For 10 crystals of space group Pm-3, density, formation energy, density of states near the Fermi level and mean nearest-neighbour distance were calculated with r2SCAN using VASP 6.6.1 and are tabulated below.

| crystal | density (g/cm³) | formation energy (eV/atom) | DOS within 0.2 eV of the Fermi level (states/eV per atom) | mean nearest-neighbour distance (Å) |
|---|---|---|---|---|
| Ta6InSn | 14.7 | 0.0062 | 1.28 | 2.7264 |
| Nb6InSn | 8.8 | −0.1343 | 1.44 | 2.7039 |
| Ti6InSn | 6.0 | −0.2466 | 1.46 | 2.6915 |
| Nb6GaSn | 8.6 | −0.2138 | 1.46 | 2.6366 |
| Nb6AlSn | 8.1 | −0.2237 | 1.35 | 2.6294 |
| Nb6AlPb | 9.0 | −0.0956 | 1.34 | 2.6273 |
| Nb6AlIn | 8.1 | −0.1374 | 1.31 | 2.6250 |
| Ta6SiGe | 14.6 | −0.2366 | 0.99 | 2.6222 |
| RhIrMo6 | 11.8 | −0.0430 | 1.20 | 2.5561 |
| V6InSn | 7.4 | 0.0073 | 1.66 | 2.5357 |

Crystals with a higher density of states near the Fermi level mostly have a lower density. Compared with Nb6AlIn, Nb6InSn has the higher density of states near the Fermi level (1.44 states/eV per atom against 1.31 states/eV per atom), yet its density of 8.8 g/cm³ is higher than the 8.1 g/cm³ of Nb6AlIn.